For 7 crystals that contain hafnium I calculated the longitudinal speed of sound, density and Poisson's ratio with AM05, using SIESTA 5.4.2. The results are in the table. I took the mean atomic mass directly from the formula, as it did not come out of the calculations.

| crystal | structure | longitudinal speed of sound (km/s) | density (g/cm³) | mean atomic mass (u) | Poisson's ratio |
|---|---|---|---|---|---|
| Ba2ZrHfO6 | P4/mmm | 6.373 | 7.3 | 64.04 | 0.2350 |
| HfC | rock salt | 6.327 | 13.0 | 95.25 | 0.1979 |
| HfSi2 | Fddd | 6.045 | 8.3 | 78.22 | 0.2000 |
| HfN | rock salt | 6.031 | 14.0 | 96.25 | 0.2545 |
| HfSF2 | P4/mmm | 5.809 | 5.0 | 62.14 | 0.2954 |
| HfRu2Sn | Heusler | 5.462 | 12.8 | 124.83 | 0.2652 |
| HfCu | CsCl type | 4.027 | 12.4 | 121.02 | 0.3905 |

There was a general tendency for a higher Poisson's ratio to go with a lower longitudinal speed of sound. One exception was Ba2ZrHfO6: its Poisson's ratio was higher than that of HfC (0.2350 against 0.1979), yet its longitudinal speed of sound was higher (6.373 km/s against 6.327 km/s). Of all the crystals in the table, Ba2ZrHfO6 came out with the highest longitudinal speed of sound, 6.373 km/s, while HfCu came out with the lowest longitudinal speed of sound, 4.027 km/s.